**Point defects in crystals that contain oxygen: gap between filled and empty levels, maximum atomic spin moment and defect formation energy**

Below are 20 point defects in crystals that contain oxygen. For each, gap between filled and empty levels, maximum atomic spin moment and defect formation energy were calculated with r2SCAN, using VASP.

```
crystal     crystal structure                                      defect  gap between filled and empty levels (eV)  max. spin moment of an atom (μB)  defect formation energy (eV)
MgCr2O4                spinel         Cr-on-Mg antisite, cell of 28 atoms                                     0.000                              3.60                         3.427
Cd2SnO4                  Pbam                Sn vacancy, cell of 27 atoms                                     0.000                              0.71                        11.316
ZrHfTiGeO8                I-4           Cu interstitial, cell of 25 atoms                                     0.224                              0.79                         4.751
ScInCdO4                  R3m                Cd vacancy, cell of 48 atoms                                     0.114                              0.45                         5.878
Sc2SO2               P6_3/mmc                Sc vacancy, cell of 29 atoms                                     0.000                              0.13                        11.842
Cr2CoO4                spinel                Cr vacancy, cell of 27 atoms                                     0.000                              2.83                         5.366
Al2O3                    R-3c                Al vacancy, cell of 39 atoms                                     0.140                              0.53                        12.854
K6Si2O7                P2_1/c   K vacancy (site 2 of 3), cell of 29 atoms                                     0.000                              0.14                         3.606
HfTiO4               P2_12_12                Hf vacancy, cell of 23 atoms                                     0.645                              0.67                        17.529
MgAl4CdO8               F-43m         Mg-on-Al antisite, cell of 28 atoms                                     0.000                              0.16                         3.369
SiGe3O8                  P2/m  Ge vacancy (site 2 of 2), cell of 47 atoms                                     0.248                              0.65                        12.389
LuScSi2O7                  C2                Si vacancy, cell of 32 atoms                                     1.000                              0.79                        15.625
MgZnO2                   C2/m  Zn vacancy (site 1 of 2), cell of 23 atoms                                     0.000                              0.22                         4.940
Al3GaO6                    Cm  Al vacancy (site 1 of 3), cell of 29 atoms                                     0.449                              0.64                        13.250
Sc3GaO6                   R-3                Ga vacancy, cell of 39 atoms                                     0.000                              0.36                        10.470
NaTi2BiO6                  R3  Ti vacancy (6-fold site), cell of 29 atoms                                     0.745                              0.68                        13.636
ZrHf3O8                 P-42m  Hf vacancy (site 1 of 2), cell of 23 atoms                                     1.011                              0.68                        17.109
Ga2CdO4                spinel         Cd-on-Ga antisite, cell of 28 atoms                                     0.000                              0.12                         4.128
BaTiB2O6                  R-3                 B vacancy, cell of 29 atoms                                     0.666                              0.70                        10.505
GaCuO2                   R-3m                Ga vacancy, cell of 27 atoms                                     0.000                              0.34                         6.423
```

The defect formation energy is highest for the Hf vacancy in HfTiO4 (17.529 eV) and lowest for the Mg-on-Al antisite in MgAl4CdO8 (3.369 eV). Sorted by defect formation energy, the crystals show a mostly rising gap between filled and empty levels. A crystal with a higher defect formation energy usually has a larger gap between filled and empty levels. Compare the Sc vacancy in Sc2SO2 and the Cu interstitial in ZrHfTiGeO8. For the Sc vacancy in Sc2SO2, the defect formation energy is 11.842 eV, for the Cu interstitial in ZrHfTiGeO8 it is 4.751 eV. So the defect formation energy of the Sc vacancy in Sc2SO2 is higher. But the gap between filled and empty levels of the Sc vacancy in Sc2SO2, 0.000 eV, is smaller than that of the Cu interstitial in ZrHfTiGeO8, 0.224 eV. The Ga vacancy in Sc3GaO6 and the B vacancy in BaTiB2O6 have nearly the same defect formation energy, 10.470 eV and 10.505 eV. Their gap between filled and empty levels differs clearly: 0.000 eV against 0.666 eV. Split the table by whether the crystals contain magnesium. The 3 that do have a mean defect formation energy of 3.912 eV. The others have a mean of 10.393 eV.